## Computed density of states near the Fermi level and work function: films that contain zirconium

For this exercise we took 10 films that contain zirconium and calculated their density of states near the Fermi level and work function with LDA, using SIESTA 5.4.2. The results are in the table. All structures had been relaxed with r2SCAN before we ran the calculations described here.

```
crystal	crystal structure	film	DOS within 0.2 eV of the Fermi level (states/eV per atom)	work function (eV)
Zr2Hf3N5(010)	Immm	9.0 Å	0.42	2.18
ZrN(001)	rock salt	15.9 Å	0.34	2.48
ZrTiN(100)	Pmn2_1	6.3 Å	0.97	2.72
ZrHf2TiN4(010)	C2/m	7.9 Å	0.53	3.07
YZrN2(10-10)	R-3m	9.5 Å	0.41	3.28
Zr2CS(11-20)	P6_3/mmc	8.5 Å	0.48	3.31
Zr5HfAgAu2(100)	Fmm2	4.6 Å	1.44	3.49
ZrVN2(10-10)	R-3m	5.4 Å	0.49	3.59
Zr2Ti2C3N(11-20)	R-3m	4.7 Å	0.42	3.60
ZrCuSiP(100)	P4/nmm	7.1 Å	0.47	4.77
```

- Looking down the work function column, we found the largest value for ZrCuSiP(100) (4.77 eV) and the smallest for Zr2Hf3N5(010) (2.18 eV).
- We also compared the work function with the density of states near the Fermi level, but in this table the two showed no clear relation.
- The 7 crystals that contain nitrogen had a mean work function of 2.99 eV. For the other crystals the mean was 3.86 eV.